Using Quantum ESPRESSO at the AM05 level, we calculated the net spin moments per atom of 11 crystals that contain strontium. The values are listed below. Each crystal structure was first relaxed with PBEsol, and the calculations were then performed on the relaxed structures. Note the mean atomic mass column: it comes straight from the formula rather than from the calculations.

```
crystal	structure	net moment per atom (μB)	mean atomic mass (u)
SrCr7O12	Im-3	1.00	32.2
SrMn7O12	Im-3	1.34	33.2
SrFe7O12	Im-3	0.71	33.5
SrMnO3	cubic perovskite	0.60	38.1
SrMnO3	C222_1	0.60	38.1
SrCaRu2O6	Imm2	0.25	42.6
SrRuO3	cubic perovskite	0.24	47.3
Sr3Ru2O7	I4/mmm	0.25	48.1
Sr2FeBiO6	Fm-3m	0.29	53.6
Sr2RuBiO6	Fm-3m	0.30	58.1
Ba2SrIrO6	Fm-3m	0.27	65.0
```

On the whole, the net spin moment per atom is smaller where the mean atomic mass is higher. Compare Sr2RuBiO6 with SrCaRu2O6: Sr2RuBiO6 has the higher mean atomic mass (58.1 u against 42.6 u) but the larger net spin moment per atom (0.30 μB against 0.25 μB). Averaged over the 3 crystals that contain manganese, the net spin moment per atom is 0.85 μB. The remaining crystals average 0.41 μB.